A table of net spin moment per atom, density of states near the Fermi level and work function for films that contain cobalt

Using the unnamed code at the HSE06 level, the net spin moment per atom, density of states near the Fermi level and work function were worked out for 9 films that contain cobalt, as the table shows. The atomic positions and cells came from an earlier relaxation with PBEsol.

```
crystal            crystal structure                     film  net moment per atom (μB)  DOS within 0.2 eV of the Fermi level (states/eV per atom)  work function (eV)
Ba2CoPdAs2(11-20)                  –   9 Å, Co at the surface                     0.395                                                        0.3                3.13
ZrTiCo(001)                        –  10 Å, Zr at the surface                     0.622                                                        0.5                3.79
Mn2GaCo(110)                   F-43m                    4.0 Å                     2.491                                                        0.3                3.89
Co3Rh(311)                Cu3Au type                    6.5 Å                     1.794                                                        0.3                4.39
Fe2Co3(0001)                       –  10 Å, Fe at the surface                     2.262                                                        0.6                4.68
Co3Rh2(0001)                       –  10 Å, Rh at the surface                     1.377                                                        0.4                5.25
CoPt3(111)                         –  11 Å, Co at the surface                     0.791                                                        0.5                5.27
Ti2Co3Pt15(111)                    –  11 Å, Ti at the surface                     0.527                                                        0.6                5.29
Co3Ir2(0001)                       –  10 Å, Ir at the surface                     1.200                                                        0.4                5.41
```

There was no obvious pattern connecting the density of states near the Fermi level to the net spin moment per atom in this set. The net spin moment per atom ranged from 0.395 μB for Ba2CoPdAs2(11-20) to 2.491 μB for Mn2GaCo(110).